For 18 crystals of three elements we computed the mean nearest-neighbour distance and band gap with LDA in ABINIT, and the results are collected in the table. Unlike the other columns, the mean atomic mass needs no calculation. It follows from the formula.

```
crystal          structure  mean nearest-neighbour distance (Å)  mean atomic mass (u)  band gap (eV)
BiVO4               I4_1/a                               1.8277                    54            2.1
AlBN2                 R-3m                               1.8461                    16            2.9
BaMoO4              I4_1/a                               1.9177                    50            4.0
BaGeO3    cubic perovskite                               2.0973                    52            0.0
LiGaC         half-Heusler                               2.1098                    30            1.0
LiMgN         half-Heusler                               2.1219                    15            2.5
Zn4Te3O              P-43m                               2.2424                    83            0.0
ZnBe2Cu3             P-3m1                               2.3054                    46            0.0
In2AsN               P-4m2                               2.3319                    80            0.0
YGaP2                P-4m2                               2.4527                    55            0.0
Ru3OsSi4             Im-3m                               2.5118                    76            0.0
RuOsSi2             P4/mmm                               2.5170                    87            0.0
Ca3SnO               Pm-3m                               2.5459                    51            0.0
AlCuTe2              I-42d                               2.5461                    86            1.2
CaAuAs        half-Heusler                               2.7744                   104            0.0
Pd6SnPb              Fm-3m                               2.8075                   121            0.0
Ba4SO3               Pm-3m                               2.8646                    79            1.7
LiCdBi        half-Heusler                               2.9045                   109            0.0
```

Among these crystals, BiVO4 has the smallest mean nearest-neighbour distance, 1.8277 Å, while LiCdBi has the largest mean nearest-neighbour distance, 2.9045 Å. If you compare two crystals from the table, the one with the larger mean nearest-neighbour distance usually also has the higher mean atomic mass.

An example that breaks the trend is Ca3SnO, which has a larger mean nearest-neighbour distance than Zn4Te3O (2.5459 Å and 2.2424 Å) but a mean atomic mass that is lower (51 u and 83 u). Another exception appears when LiMgN is compared with BiVO4. Although LiMgN has the larger mean nearest-neighbour distance of the two (2.1219 Å versus 1.8277 Å), its mean atomic mass of 15 u is lower than the value of 54 u found for BiVO4.